Crystals of space group P6_3mc that contain tellurium: band gap and maximum zone-centre phonon frequency without LO shift

Each row of the table is one of 6 crystals of space group P6_3mc that contain tellurium. The columns give the band gap and maximum zone-centre phonon frequency without LO shift. All entries were obtained with PBEsol in the unnamed code.

| crystal | band gap (eV) | max. phonon at Γ, no LO shift (cm⁻¹) |
|---|---|---|
| Zn3PbTe4 | 0.296 | 177.6 |
| Zn3HgTe4 | 0.662 | 182.2 |
| Zn2HgTe3 | 0.261 | 194.6 |
| Zn2CdTe3 | 0.845 | 196.4 |
| ZnTe | 1.249 | 201.0 |
| MgZn2Te3 | 1.329 | 292.5 |

The band gap and the maximum zone-centre phonon frequency without LO shift tend to rise together. This holds for most, though not necessarily all, entries. Compare Zn3PbTe4 with Zn2HgTe3. Zn3PbTe4 has the larger band gap of the two, 0.296 eV against 0.261 eV. Its maximum zone-centre phonon frequency without LO shift is still lower, 177.6 cm⁻¹ against 194.6 cm⁻¹. This pair is an exception. No crystal in the table exceeds the band gap of MgZn2Te3, which is 1.329 eV. None falls below that of Zn2HgTe3, which is 0.261 eV.